Listed here are 18 films with (100) faces together with their work function and density of states near the Fermi level. The calculations used vdW-DF2 as implemented in SIESTA. The structures used here had earlier been relaxed with PBEsol.

```
crystal,crystal structure,film,work function (eV),DOS within 0.2 eV of the Fermi level (states/eV per atom)
Cu2Sb(100),P4/nmm,7.9 Å,4.69,0.36
VO2(100),P4_2/mnm,4.5 Å,5.68,0.38
V5S2O8(100),–,"11 Å, S at the surface",5.98,0.42
V5Se2O8(100),–,"11 Å, Se at the surface",5.44,0.46
Ti3Si2C(100),–,"10 Å, C at the surface",2.81,0.51
TaMoC2(100),Imm2,5.9 Å,4.02,0.52
TiSi(100),–,"10 Å, Si at the surface",2.92,0.58
WP2(100),C2/m,3.7 Å,4.67,0.60
LaCo2B2(100),I4/mmm,5.3 Å,3.62,0.69
Ti3AlSi2(100),–,"10 Å, Al at the surface",3.18,0.71
Ti3BSe2(100),–,"10 Å, B at the surface",4.98,0.73
Cu3Se2(100),P-42_1m,6.2 Å,5.53,0.75
TiSe(100),–,"10 Å, Se at the surface",4.79,0.80
Ti3Se2S(100),–,"10 Å, S at the surface",4.72,0.81
Ti3VSi2(100),–,"10 Å, V at the surface",3.30,0.92
CoCuGe2(100),Pmn2_1,3.5 Å,4.81,0.98
ZrCo2Si2(100),I4/mmm,5.6 Å,4.33,1.04
Co4Ni(100),C2/m,3.5 Å,4.51,1.31
```

No clear trend links density of states near the Fermi level to work function in this set. Averaged over the 4 crystals that contain cobalt, the density of states near the Fermi level is 1.00 states/eV per atom. The remaining crystals average 0.61 states/eV per atom. At the top of the range in density of states near the Fermi level stands Co4Ni(100) with 1.31 states/eV per atom. At the bottom stands Cu2Sb(100) with 0.36 states/eV per atom.